### Calculated Fermi velocity, lattice parameter c, density of states near the Fermi level and mean nearest-neighbour distance of crystals with the hcp structure

Here you'll find 9 crystals with the hcp structure. For each, the Fermi velocity, lattice parameter c, density of states near the Fermi level and mean nearest-neighbour distance were calculated with rSCAN in VASP 6.6.1.

```
crystal  mean Fermi velocity (×10⁵ m/s)   c (Å)  DOS within 0.2 eV of the Fermi level (states/eV per atom)  mean nearest-neighbour distance (Å)
Al                               15.334  4.6429                                                        0.4                               2.8255
Ag                               14.186  4.7885                                                        0.3                               2.8839
Au                               13.952  4.8657                                                        0.3                               2.8879
Bi                               11.875  6.0178                                                        0.6                               3.4703
Cu                               10.666  4.1748                                                        0.3                               2.5210
Mg                               10.516  5.1561                                                        0.3                               3.1623
Ru                                6.666  4.2546                                                        0.8                               2.6392
Pt                                4.066  4.7603                                                        1.7                               2.7382
Zr                                3.760  5.1425                                                        0.9                               3.1801
```

The lattice parameter c ranges from 4.1748 Å for Cu up to 6.0178 Å for Bi. The mean nearest-neighbour distance and the lattice parameter c mostly move together, so a larger mean nearest-neighbour distance usually means a larger lattice parameter c. Al and Pt go against the trend. With 2.8255 Å against 2.7382 Å, Al has the larger mean nearest-neighbour distance, yet its lattice parameter c of 4.6429 Å is smaller than the 4.7603 Å of Pt.